This brief covers 9 crystals that contain oxygen. The band gap and effective electron mass in the table come from my optB88-vdW calculations in SIESTA.

```
crystal,structure,band gap (eV),electron mass (mₑ)
SrAl2SnO6,R32,0.49,0.242
Ba2TiPbO6,P4mm,0.53,0.467
LuSiO,R-3m,0.75,0.732
TiSi3O8,P2/m,1.22,1.118
Ba2HfPbO6,I4/m,1.53,0.359
Mg2CdO3,Immm,1.69,0.253
LiScO2,P6_3/mmc,3.83,0.568
LaYO3,P3m1,3.99,1.091
MgSiO3,C2/c,4.58,0.426
```

Sorting by effective electron mass does not bring the band gap into any recognisable order. Of all entries, TiSi3O8 shows the largest effective electron mass, 1.118 mₑ. At the other end is SrAl2SnO6, with 0.242 mₑ.